Crystals of space group I4/mmm that contain arsenic: volume per atom, lattice parameter c, density of states near the Fermi level and density

This table gives the volume per atom, lattice parameter c, density of states near the Fermi level and density of 6 crystals of space group I4/mmm that contain arsenic. The values come from r2SCAN+rVV10 calculations run in VASP.

| crystal | volume per atom (Å³) | c (Å) | DOS within 0.2 eV of the Fermi level (states/eV per atom) | density (g/cm³) |
|---|---|---|---|---|
| BaRu2As2 | 21.2 | 12.2786 | 0.341 | 7.657 |
| SrRu2As2 | 19.6 | 11.2364 | 0.324 | 7.458 |
| LaRu2As2 | 18.8 | 10.7698 | 0.473 | 8.661 |
| NbAs2 | 16.6 | 8.5078 | 0.448 | 8.089 |
| TaAs2 | 16.6 | 8.5077 | 0.419 | 11.059 |
| MoAs2 | 16.0 | 8.4149 | 0.660 | 8.514 |

- Among these crystals, the density of states near the Fermi level is highest for MoAs2 (0.660 states/eV per atom). It is lowest for SrRu2As2 (0.324 states/eV per atom).
- The volume per atom and the density of states near the Fermi level tend to move in opposite directions. Where the volume per atom is larger, the density of states near the Fermi level is mostly lower.
- Against the trend, the density of states near the Fermi level of LaRu2As2 is higher than that of TaAs2, at 0.473 states/eV per atom against 0.419 states/eV per atom. This holds although the volume per atom of LaRu2As2 is larger, at 18.8 Å³ against 16.6 Å³.
- The mean density of states near the Fermi level is 0.379 states/eV per atom for the 3 crystals that contain ruthenium. It is 0.509 states/eV per atom for the remaining crystals.